# Table of maximum shift of a host atom and outward shift of the neighbours for nitrogen vacancies

This table collects the maximum shift of a host atom and outward shift of the neighbours of 16 nitrogen vacancies. The values come from PET-OMat-S calculations carried out in UPET 0.3.1.

```
crystal     crystal structure                                               defect  max. shift of a host atom (Å)  mean outward shift of neighbours (Å)
AlBN2                     R3m            N vacancy (next to 1 B), cell of 27 atoms                           0.29                                 0.290
ScN                 rock salt                          N vacancy, cell of 53 atoms                           0.09                                 0.095
HfN                 NiAs type                          N vacancy, cell of 35 atoms                           0.06                                 0.023
ScAl2Ga3N6                 Cm  N vacancy (next to 2 Al and 2 Ga), cell of 35 atoms                           0.21                                 0.014
Sc2AlIn2N5               C2/m  N vacancy (next to 2 In and 4 Sc), cell of 29 atoms                           0.19                                −0.010
Al6PN5                   P3m1            N vacancy (site 1 of 5), cell of 35 atoms                           0.05                                −0.013
TiTaWN3                  P3m1   N vacancy (next to 3 Ta and 3 W), cell of 23 atoms                           0.02                                −0.015
MgGeN2                    R3m  N vacancy (next to 3 Ge and 1 Mg), cell of 27 atoms                           0.05                                −0.016
Si3N4                   I-43d                          N vacancy, cell of 27 atoms                           0.07                                −0.023
WMoN2                P6_3/mmc                          N vacancy, cell of 31 atoms                           0.08                                −0.028
Si5GeN8                    Pm            N vacancy (site 1 of 8), cell of 27 atoms                           0.10                                −0.042
NaSi2N3                Cmc2_1            N vacancy (5-fold site), cell of 35 atoms                           0.11                                −0.048
ScAlN2                   P3m1  N vacancy (next to 1 Al and 3 Sc), cell of 35 atoms                           0.06                                −0.048
ScInN2                     Cm            N vacancy (site 3 of 6), cell of 35 atoms                           0.15                                −0.054
Sc2AlInN4               P-4m2  N vacancy (next to 2 In and 2 Sc), cell of 31 atoms                           0.14                                −0.071
AlGaAsN                  P3m1           N vacancy (next to 1 Al), cell of 35 atoms                           0.52                                −0.519
```

Of all entries, the N vacancy in AlBN2 has the largest outward shift of the neighbours, at 0.290 Å. The N vacancy in AlGaAsN has the smallest, at −0.519 Å. Within this set, the maximum shift of a host atom does not follow the outward shift of the neighbours in any recognizable way.